### Band gap and effective electron mass for a set of crystals that contain tellurium

The table lists the band gap and effective electron mass of 13 crystals that contain tellurium. All values were calculated with rev-vdW-DF2 in VASP 6.6.1.

| crystal | structure | band gap (eV) | electron mass (mₑ) |
|---|---|---|---|
| Sb2Te2S | Cm | 0.30 | 0.27 |
| Ge4Te2SeS | P2_1/m | 0.36 | 0.18 |
| Sc4Te5Se | Cm | 0.38 | 0.50 |
| Sb6Te3Se4S2 | P-1 | 0.39 | 0.13 |
| MnBi2Te4 | R-3m | 0.41 | 0.83 |
| Ge4Te2SeS | Cm | 0.41 | 0.25 |
| Ge5Sn3TeSe7 | Pm | 0.54 | 0.23 |
| In2Te5 | Cmc2_1 | 0.62 | 0.23 |
| MoTeSe | R3m | 0.66 | 0.54 |
| WTeSe | Pnnm | 0.83 | 0.43 |
| Zn2TeS | P-4m2 | 0.84 | 0.11 |
| Mg2In2Te2Se3 | P-3m1 | 1.08 | 0.27 |
| Mg2TeSe | R3m | 1.68 | 0.19 |

We find no clear link between band gap and effective electron mass in these crystals. On average, the effective electron mass is 0.19 mₑ for the 5 crystals that contain sulfur. For the rest, it is 0.40 mₑ. WTeSe and Zn2TeS have nearly the same band gap, 0.83 eV and 0.84 eV. Their effective electron masses differ clearly: 0.43 mₑ and 0.11 mₑ.